**Computed values: minimum direct gaps of crystals that contain germanium**

In this example, Quantum ESPRESSO and AM05 were used to calculate the minimum direct gaps for 12 crystals that contain germanium, and the results are collected in the table below. These calculations start from structures that had already been relaxed with PBE. Keep in mind that the mean atomic mass needs no calculation of this kind, since the formula already fixes it. Calculations of this kind do not tell us whether all of these crystals can be made, and some of them exist only on paper.

```
crystal	minimum direct gap (eV)	mean atomic mass (u)
SiGeO4 (Cmmm)	2.6	27
Si5Ge (P3m1)	1.3	36
Si4Ge (R3m)	1.1	37
SiGeSn2O8 (I-4)	1.2	39
Si2Ge (P3m1)	1.0	43
GeSnO3 (Amm2)	2.0	48
Hf2SiGeO8 (I-4)	4.5	49
SiGe (Pnma)	0.2	50
ZrHfGe2O6 (P4/mmm)	1.4	51
HfGeO4 (P-4m2)	1.0	53
Si4Ge5Sn (I-4m2)	0.2	59
La2GePbO6 (I4/m)	2.1	65
```

A first guess might be that minimum direct gap and mean atomic mass go together, but in this table they show no clear relation.